Results for crystals that contain cadmium: minimum optical phonon frequency, transverse speed of sound, elastic constant C12 and maximum zone-centre phonon frequency without LO shift

We calculated the minimum optical phonon frequency, transverse speed of sound, elastic constant C12 and maximum zone-centre phonon frequency without LO shift of 14 crystals that contain cadmium with PET-MAD-S 1.6+D3(BJ), using UPET 0.3.1. The results are collected in the table.

| crystal | structure | min. optical phonon at Γ (cm⁻¹) | transverse speed of sound (km/s) | C12 (GPa) | max. phonon at Γ, no LO shift (cm⁻¹) |
|---|---|---|---|---|---|
| Cd3Hg2Te5 | R3m | 12.73 | 1.2 | 33.6 | 157.5 |
| CdAg2SnTe4 | I-42m | 25.60 | 1.3 | 40.1 | 177.7 |
| ZnCd4Te4Se | I-4m2 | 29.22 | 1.6 | 24.3 | 188.5 |
| ZnCd4Te3Se2 | R3m | 20.63 | 1.6 | 32.9 | 220.0 |
| MgCd4Te3Se2 | R3m | 21.74 | 1.6 | 31.8 | 307.6 |
| GaCd2CuS4 | I-42m | 58.73 | 2.2 | 59.6 | 334.3 |
| Zn2Cd2SeS3 | R3m | 32.65 | 2.1 | 47.7 | 336.1 |
| GaCd2AgS4 | I-42m | 40.64 | 1.9 | 58.2 | 342.9 |
| Mg3CdSeS3 | P3m1 | 42.22 | 2.4 | 48.6 | 400.8 |
| CdCu2SiSe4 | I-42m | 42.99 | 2.1 | 60.7 | 404.1 |
| Ga2CdS4 | spinel | 75.68 | 2.4 | 79.0 | 413.4 |
| BeCdSeS | P3m1 | 75.10 | 2.3 | 44.0 | 529.5 |
| Be3CdSeS3 | P3m1 | 49.73 | 3.3 | 48.7 | 655.3 |
| V2CdO6 | Fm-3m | −450.30 | 4.4 | 124.8 | 949.2 |

Of the crystals in the table, V2CdO6 had the highest transverse speed of sound (4.4 km/s) and Cd3Hg2Te5 the lowest transverse speed of sound (1.2 km/s). There was a general trend in the table for the maximum zone-centre phonon frequency without LO shift to be higher when the transverse speed of sound was higher. The trend did not hold for GaCd2CuS4 and GaCd2AgS4: GaCd2CuS4 had the higher transverse speed of sound (2.2 km/s, against 1.9 km/s for GaCd2AgS4), but its maximum zone-centre phonon frequency without LO shift, 334.3 cm⁻¹, was lower than that of GaCd2AgS4, 342.9 cm⁻¹. The 5 crystals that contain tellurium had a mean transverse speed of sound of 1.5 km/s, the others one of 2.6 km/s. Frequencies listed as negative in the table were imaginary frequencies. Wherever one appeared, the structure was not stable in the form that was calculated. It was not shown by these calculations that all the crystals can be made. Some of them are only on paper.